# Crystals of 5 elements: formation energy, Debye temperature, longitudinal speed of sound and volume per atom

This log entry collects the formation energy, Debye temperature, longitudinal speed of sound and volume per atom of 13 crystals of 5 elements, calculated at the PET-OMAD-S level in UPET.

```
crystal                formation energy (eV/atom)  elastic Debye temperature (K)  longitudinal speed of sound (km/s)  volume per atom (Å³)
AlGaIn4As5P (Cm)                          -0.2436                          266.4                               4.370                  25.9
Ti4PdPt3SiSn3 (R3m)                       -0.8151                          311.0                               4.829                  18.6
Zn2Cd2TeSe2S (P2)                         -0.5544                          216.3                               3.866                  25.6
Cd2SiGeAs3P (P1)                          -0.0940                          284.1                               4.556                  23.6
ZnCd2HgSe2S2 (Aem2)                       -0.5180                          199.4                               3.718                  25.0
Ti2WMoCN (Pmm2)                           -0.7100                          455.1                               6.011                  12.2
In2CdSnAs3P (P1)                          -0.1342                          240.4                               4.046                  27.4
Zn2Cd2TeSeS2 (Fmm2)                       -0.5775                          228.1                               4.024                  24.7
TaNb3BiAsP2 (Pmm2)                        -0.5789                          330.6                               5.073                  17.7
Y2Sc3Al3InN9 (P31m)                       -1.4414                          722.8                               8.324                  11.0
Ti4PdPt3Si2Sn2 (Cmm2)                     -0.8343                          332.5                               5.072                  17.9
Ti4NbW2MoSi8 (Amm2)                       -0.4344                          435.6                               6.183                  14.6
Mg2ZnCdSeS3 (Cm)                          -1.0208                          268.9                               4.804                  23.0
```

Crystals with a higher longitudinal speed of sound tend to have a higher Debye temperature as well, though not in every case. Not every pair follows the tendency. The longitudinal speed of sound of TaNb3BiAsP2 is higher than that of Ti4PdPt3Si2Sn2 (5.073 km/s versus 5.072 km/s), while its Debye temperature of 330.6 K is lower than the 332.5 K of Ti4PdPt3Si2Sn2. The highest Debye temperature in the table belongs to Y2Sc3Al3InN9 (722.8 K), the lowest Debye temperature to ZnCd2HgSe2S2 (199.4 K).